Here are 8 crystals of three elements, each with its transverse speed of sound, Poisson's ratio, longitudinal speed of sound and Young's modulus. None of these numbers is measured. They come from SevenNet-0 calculations that I ran in SevenNet.

| crystal | transverse speed of sound (km/s) | Poisson's ratio | longitudinal speed of sound (km/s) | Young's modulus (GPa) |
|---|---|---|---|---|
| Hf2AlCu (P3m1) | 1.1 | 0.422 | 3.1 | 37 |
| BaSrO4 (Amm2) | 1.6 | 0.398 | 4.0 | 30 |
| ZrNi2Sb (P6_3/mmc) | 1.9 | 0.397 | 4.7 | 88 |
| Lu3InS4 (Pm-3m) | 1.5 | 0.391 | 3.7 | 52 |
| Cu3AgPt (R3m) | 1.8 | 0.374 | 4.1 | 108 |
| HfTaO4 (P-4m2) | 2.3 | 0.362 | 4.9 | 147 |
| NbGaO4 (P2/c) | 3.4 | 0.339 | 6.8 | 171 |
| In4As3P (P3m1) | 1.9 | 0.316 | 3.6 | 48 |

Crystals with a higher Young's modulus mostly turn out to have a higher longitudinal speed of sound as well. In4As3P and BaSrO4 break the pattern. With 48 GPa, In4As3P has the higher Young's modulus (against 30 GPa for BaSrO4), while its longitudinal speed of sound of 3.6 km/s is lower than the 4.0 km/s of BaSrO4.